**A table of films that contain tin with their electron affinity, minimum direct gap and ionisation energy**

The table lists 11 films that contain tin with their electron affinity, minimum direct gap and ionisation energy, calculated with LDA in VASP. The geometries come from an earlier relaxation with PBE.

\begin{tabular}{lrrrrr}
\hline
crystal & crystal structure & film & electron affinity (eV) & minimum direct gap (eV) & ionisation energy (eV) \\
\hline
Ba2Sn(010) & Pnma & 11.4 Å & 2.47 & 0.182 & 2.66 \\
Si3Sn(11-20) & R3m & 8.1 Å, H-capped & 3.72 & 1.088 & 4.81 \\
SiGe2Sn(001) & C2/m & 7.1 Å, H-capped & 3.93 & 0.890 & 4.82 \\
GeSn3(11-20) & P3m1 & 9.1 Å, H-capped & 4.29 & 0.556 & 4.85 \\
Ge2SnTe3(010) & Cm & 6.5 Å & 4.54 & 0.653 & 5.07 \\
BeSnAs2(11-20) & R3m & 8.0 Å & 4.79 & 0.447 & 5.12 \\
Cs2SnI6(111) & Fm-3m & 7.0 Å & 5.38 & 0.594 & 5.98 \\
Sn3N4(0001) & P6\_3/m & 3.5 Å & 5.27 & 1.205 & 6.36 \\
Rb2SnBr6(111) & Fm-3m & 12.7 Å & 5.23 & 1.356 & 6.58 \\
MgSnO3(11-20) & R-3 & 10.7 Å & 5.90 & 1.180 & 7.08 \\
ZnSnO3(0001) & R-3 & 19.1 Å & 5.75 & 1.536 & 7.26 \\
\hline
\end{tabular}

A larger minimum direct gap tends to go with a higher ionisation energy in this table. The tendency does not hold for Si3Sn(11-20) and BeSnAs2(11-20). Although Si3Sn(11-20) has the larger minimum direct gap, 1.088 eV compared with 0.447 eV, its ionisation energy of 4.81 eV is lower than the 5.12 eV of BeSnAs2(11-20). SiGe2Sn(001) and Cs2SnI6(111) also do not follow the rule. Judged by minimum direct gap, SiGe2Sn(001) ranks above Cs2SnI6(111) (0.890 eV against 0.594 eV), whereas its ionisation energy is lower than that of Cs2SnI6(111), at 4.82 eV compared with 5.98 eV.